Listed below are 14 crystals that contain tantalum with their mean nearest-neighbour distance and density of states near the Fermi level. These are calculated values, obtained with PBE+D3(BJ) in VASP.

```
crystal     structure  mean nearest-neighbour distance (Å)  DOS within 0.2 eV of the Fermi level (states/eV per atom)
TaSbAs2I2       P-6m2                               2.8892                                                       0.75
TaO2             R-3m                               2.0798                                                       0.71
TaPC2          P6_3mc                               1.8592                                                       0.70
TaS2             R-3m                               2.4656                                                       0.48
TaWSe2S2           Pm                               2.4765                                                       0.46
TaSbP2I2        P-6m2                               2.7713                                                       0.45
TaPtAs2I2          Pm                               2.6274                                                       0.40
Ta2NbTe6           Cm                               2.7392                                                       0.38
TaNbH2Se6          R3                               2.0784                                                       0.30
TaPtAs2Cl2         Pm                               2.4865                                                       0.29
TaMo2Se3S3       P3m1                               2.4649                                                       0.27
TaSn2Se2S4      P-3m1                               2.5756                                                       0.25
TaBiSe4          P2/m                               2.6406                                                       0.18
TaNbPdS6           Cm                               2.3988                                                       0.15
```

Across these crystals, the mean nearest-neighbour distance and the density of states near the Fermi level vary without any clear relation to each other. For TaO2 and TaNbH2Se6, the mean nearest-neighbour distance hardly differs (2.0798 Å against 2.0784 Å), while the density of states near the Fermi level differs clearly (0.71 states/eV per atom against 0.30 states/eV per atom). In the table, TaSbAs2I2 has the largest mean nearest-neighbour distance and TaPC2 the smallest mean nearest-neighbour distance, with values of 2.8892 Å and 1.8592 Å respectively.